This table holds bulk modulus, elastic constant C33 and elastic constant C13 for 12 crystals of three elements, each obtained from PBE+D3 calculations run in CP2K 2026.2.

| crystal | structure | bulk modulus (GPa) | C33 (GPa) | C13 (GPa) |
|---|---|---|---|---|
| SiSnC2 | P6_3mc | 157.71 | 392.45 | 49.57 |
| H4NF | P6_3mc | 34.59 | 48.70 | 28.38 |
| BiSb3S6 | R3m | 32.96 | 31.21 | 17.30 |
| CdHgBr4 | P-4m2 | 15.35 | 15.89 | 12.58 |
| Al2SbAs | P3m1 | 58.95 | 130.51 | 27.32 |
| Al2TeSe2 | R-3m | 38.40 | 40.29 | 13.87 |
| K2IBr | P4/mmm | 14.29 | 36.02 | 3.22 |
| LiSbSe2 | R-3m | 43.17 | 65.30 | 24.06 |
| Al2SbAs | R3m | 58.97 | 121.29 | 29.76 |
| Ga2TeSe | R3m | 27.18 | 30.76 | 11.45 |
| GaAgTe2 | I-42d | 46.40 | 56.77 | 39.99 |
| HgPbSe2 | R3m | 24.96 | 27.77 | 15.57 |

The bulk modulus is highest for SiSnC2 at 157.71 GPa and lowest for K2IBr at 14.29 GPa. Crystals with a higher elastic constant C33 mostly have a higher bulk modulus as well. Counterexample: K2IBr, elastic constant C33 36.02 GPa, bulk modulus 14.29 GPa, against Ga2TeSe, elastic constant C33 30.76 GPa, bulk modulus 27.18 GPa. The elastic constant C33 is higher for K2IBr, the bulk modulus lower.